Density and mean nearest-neighbour distance of crystals of space group Cm that contain phosphorus

Calculated with WC in SIESTA: density and mean nearest-neighbour distance of 15 crystals of space group Cm that contain phosphorus. The mean atomic mass is not a calculated result. It follows from the formula.

| crystal | density (g/cm³) | mean atomic mass (u) | mean nearest-neighbour distance (Å) |
|---|---|---|---|
| GaInSbP | 5.1 | 84.32 | 2.5049 |
| Ga5InSb3As2P | 5.3 | 84.13 | 2.5236 |
| Ta4Nb2AsPC4 | 10.5 | 88.63 | 2.1977 |
| Al4In2As3P3 | 3.8 | 54.60 | 2.4329 |
| GaInAsP | 4.9 | 72.61 | 2.4552 |
| AlGa3As3P | 4.5 | 61.49 | 2.4251 |
| Al3Ga2InAs5P | 4.3 | 61.73 | 2.4535 |
| AlGa3Bi3P | 6.4 | 111.76 | 2.5693 |
| GaAlP2 | 3.2 | 39.66 | 2.3725 |
| Ga5InAs5P | 5.1 | 72.42 | 2.4525 |
| GaIn3As2P2 | 5.0 | 78.25 | 2.5024 |
| AlGa3Sb3P | 4.9 | 79.05 | 2.5226 |
| AlGa2P3 | 3.5 | 43.23 | 2.3729 |
| Al3Ga3As2P4 | 3.6 | 46.99 | 2.3898 |
| Al6SbAs4P | 3.6 | 51.19 | 2.4543 |

Sorting by mean atomic mass brings out a trend. A higher mean atomic mass generally means a higher density. Against the trend, AlGa3Sb3P has a higher mean atomic mass than Ga5InAs5P, 79.05 u against 72.42 u, and a density that is lower, 4.9 g/cm³ against 5.1 g/cm³.

The heavier atoms of AlGa3Sb3P would raise its density, but they take up more room: 26.905 Å³ per atom, versus 23.635 Å³ for Ga5InAs5P. Since density is mean atomic mass over volume per atom, this is what makes AlGa3Sb3P the less dense crystal. 10.5 g/cm³ for Ta4Nb2AsPC4 is the highest density listed. The lowest is 3.2 g/cm³, for GaAlP2.